Crystals of space group R-3m that contain nitrogen: minimum direct gap, entropy at 298 K and shear modulus

For 7 crystals of space group R-3m that contain nitrogen I have computed the minimum direct gap, entropy at 298 K and shear modulus with PBEsol, using VASP. The results are collected in the table below.

```
crystal    minimum direct gap (eV)  entropy at 298 K (J/(K·mol of atoms))  shear modulus (GPa)
ScAlIn2N4                      1.8                                  19.11                  117
ZnGeN2                         1.0                                  20.19                  103
Ca2NCl                         2.2                                  25.41                   42
Sr2NCl                         1.8                                  32.43                   32
Sr2HN                          1.8                                  25.11                   32
Sr2BrN                         1.8                                  35.56                   30
Ba2NCl                         0.9                                  40.62                   20
```

Of the crystals in the table, ScAlIn2N4 has the highest shear modulus, 117 GPa, and Ba2NCl the lowest, 20 GPa. I find that entropy at 298 K and shear modulus tend to move in opposite directions: where the entropy at 298 K is higher, the shear modulus is usually lower.

A counterexample: Ca2NCl (entropy at 298 K 25.41 J/(K·mol of atoms), shear modulus 42 GPa) and Sr2HN (entropy at 298 K 25.11 J/(K·mol of atoms), shear modulus 32 GPa). The entropy at 298 K of Ca2NCl is higher, yet its shear modulus is higher. Along Ca2NCl 42 GPa, Sr2NCl 32 GPa, Ba2NCl 20 GPa, with one element replaced by the next one down its group each time, the shear modulus decreases without interruption.